### Table of formation energy, density, mean nearest-neighbour distance and minimum direct gap for crystals that contain silicon

The following table gives calculated values for 17 crystals that contain silicon: the formation energy, density, mean nearest-neighbour distance and minimum direct gap, obtained with r2SCAN in VASP.

| crystal | formation energy (eV/atom) | density (g/cm³) | mean nearest-neighbour distance (Å) | minimum direct gap (eV) |
|---|---|---|---|---|
| Si4Ge11Sn (Pm) | 0.04 | 4.703 | 2.4178 | 0.2 |
| Cu2HgSiSe4 (I-42m) | -0.36 | 6.182 | 2.3817 | 0.2 |
| Si5Sn (Imm2) | 0.08 | 3.233 | 2.3868 | 0.8 |
| SiGe (wurtzite) | 0.04 | 3.909 | 2.3998 | 0.8 |
| Ca2Si (antifluorite) | -0.54 | 1.952 | 3.1038 | 0.8 |
| Si5Ge (I-4m2) | 0.01 | 2.872 | 2.3650 | 0.8 |
| ZrSiO4 (R-3m) | -2.65 | 5.383 | 1.9392 | 1.9 |
| Hf2SiGeO8 (C2/m) | -3.01 | 7.735 | 1.8653 | 2.3 |
| WSiSn2O8 (R3m) | -1.92 | 3.014 | 1.7557 | 2.6 |
| SiSb12O20 (I23) | -1.55 | 6.179 | 1.9428 | 3.1 |
| HfSi3Ge2N8 (Pm) | -0.95 | 5.154 | 1.7727 | 3.1 |
| MgSiSnO5 (Amm2) | -2.40 | 4.685 | 1.8637 | 3.2 |
| Zr2Si2SO7 (Cm) | -3.05 | 4.285 | 1.7468 | 3.6 |
| TiSiO4 (I-4) | -3.13 | 1.887 | 1.6491 | 4.8 |
| LuAlSi2O7 (C2/c) | -3.25 | 4.944 | 1.6951 | 5.1 |
| SiO2 (Pbcn) | -2.86 | 4.342 | 1.7647 | 6.7 |
| SiO2 (I4_1/amd) | -2.85 | 3.895 | 1.7596 | 8.0 |

The highest formation energy belongs to Si5Sn, at 0.08 eV/atom. The lowest formation energy belongs to LuAlSi2O7, at -3.25 eV/atom. There is a general trend in the table. When the mean nearest-neighbour distance is larger, the formation energy is in most cases higher as well.

The trend does not hold for Hf2SiGeO8 and WSiSn2O8. Although Hf2SiGeO8 has the larger mean nearest-neighbour distance, 1.8653 Å compared with 1.7557 Å, its formation energy of -3.01 eV/atom is lower than that of WSiSn2O8, -1.92 eV/atom. Although HfSi3Ge2N8 and SiO2 (I4_1/amd) are nearly equal in mean nearest-neighbour distance, 1.7727 Å against 1.7596 Å, they differ clearly in formation energy, -0.95 eV/atom against -2.85 eV/atom. Averaged over the 10 crystals that contain oxygen, the formation energy comes to -2.67 eV/atom, compared with -0.24 eV/atom for the rest.